Listed below are the lattice parameter a and minimum optical phonon frequency of 9 crystals of space group P312 that contain oxygen. All values were calculated at the PBE level, with VASP 6.6.1 used throughout.

| crystal | a (Å) | min. optical phonon at Γ (cm⁻¹) |
|---|---|---|
| LiNiClO6 | 4.683 | 157.97 |
| LiNiBrO6 | 4.829 | 157.03 |
| LaTiAsO6 | 5.097 | 103.10 |
| LiPtClO6 | 4.924 | 102.19 |
| PbSbAsO6 | 5.186 | 74.65 |
| BaNbAsO6 | 5.223 | 38.64 |
| LaTiTaO6 | 5.251 | -35.87 |
| CaMoGeO6 | 5.112 | -50.43 |
| MoGePbO6 | 5.177 | -92.22 |

A larger lattice parameter a is, in most cases, accompanied by a lower minimum optical phonon frequency. A departure from this tendency is seen for PbSbAsO6 and CaMoGeO6. Although the lattice parameter a of PbSbAsO6 (5.186 Å) is larger than that of CaMoGeO6 (5.112 Å), its minimum optical phonon frequency is higher, at 74.65 cm⁻¹ against -50.43 cm⁻¹. For the 3 entries that contain lithium, the minimum optical phonon frequency averages 139.06 cm⁻¹. The remaining entries average 6.31 cm⁻¹. For LaTiAsO6 and CaMoGeO6, the lattice parameter a is nearly identical (5.097 Å and 5.112 Å), but the minimum optical phonon frequency differs markedly (103.10 cm⁻¹ and -50.43 cm⁻¹). The minimum optical phonon frequency ranges from -92.22 cm⁻¹ for MoGePbO6 to 157.97 cm⁻¹ for LiNiClO6.

In the table, imaginary phonon frequencies are given as negative values. Where such values occur, the structure is not stable in this form. It should be kept in mind that the synthesis of all these crystals is not demonstrated by such calculations, and some are known only on paper.